Formation energy and bulk modulus computed for crystals of space group P31m

The table lists the formation energy and bulk modulus of 15 crystals of space group P31m, calculated with PET-OMAD-S in UPET 0.3.1.

```
crystal        formation energy (eV/atom)  bulk modulus (GPa)
Al2Ga3InSb6                         -0.10               48.58
Cd5HgTe6                            -0.34               40.23
GaIn5N6                             -0.10              136.90
TaVCN                               -0.80              291.02
Cd3Hg3TeSe2S3                       -0.34               52.13
YSc3Al3In2N9                        -1.23              200.49
GaIn5As6                            -0.21               54.22
TaVN2                               -1.23              289.30
GaIn5P6                             -0.23               66.08
Sc3GaIn2N6                          -0.98              142.95
Ga6As5N                             -0.28               75.47
LiAl3Ag2Te6                         -0.33               47.77
CdHg5Te6                            -0.17               38.39
Mg3Si2GeN6                          -0.81              149.22
Hf3Ti2SiC6                          -0.37              184.02
```

TaVCN has the highest bulk modulus in the table, 291.02 GPa, and CdHg5Te6 has the lowest bulk modulus, 38.39 GPa. Crystals with a higher bulk modulus mostly have a lower formation energy. The tendency does not hold for GaIn5N6 and Cd5HgTe6. Although GaIn5N6 has a higher bulk modulus (136.90 GPa against 40.23 GPa), its formation energy of -0.10 eV/atom is higher than the -0.34 eV/atom of Cd5HgTe6. For the 7 entries that contain nitrogen, the mean bulk modulus comes to 183.62 GPa. The other entries average 66.43 GPa.